# Worked example: Young's modulus, formation energy and volume per atom of crystals of space group Pmn2_1 that contain phosphorus

Consider 6 crystals of space group Pmn2_1 that contain phosphorus. For each of them, Young's modulus, formation energy and volume per atom were calculated with SevenNet-0, using SevenNet 0.13.0, and the results are collected in the table.

| crystal | Young's modulus (GPa) | formation energy (eV/atom) | volume per atom (Å³) |
|---|---|---|---|
| Cs3KP2O6F2 | 24.99 | -2.433 | 20.77 |
| ScMnNi2P2 | 139.17 | -0.900 | 12.77 |
| Mo2AsP | 127.72 | -0.532 | 15.87 |
| Ru2AsP | 101.57 | -0.450 | 14.62 |
| Al2PBr | 28.61 | -0.416 | 27.13 |
| FePI | 89.46 | -0.106 | 18.22 |

If the rows are compared pairwise, the one with the larger volume per atom usually has the lower Young's modulus. Mo2AsP runs against this trend. Its volume per atom is larger than that of Ru2AsP (15.87 Å³ against 14.62 Å³), yet its Young's modulus is higher (127.72 GPa against 101.57 GPa). At the top of the range stands ScMnNi2P2, with a Young's modulus of 139.17 GPa. At the bottom stands Cs3KP2O6F2, with 24.99 GPa.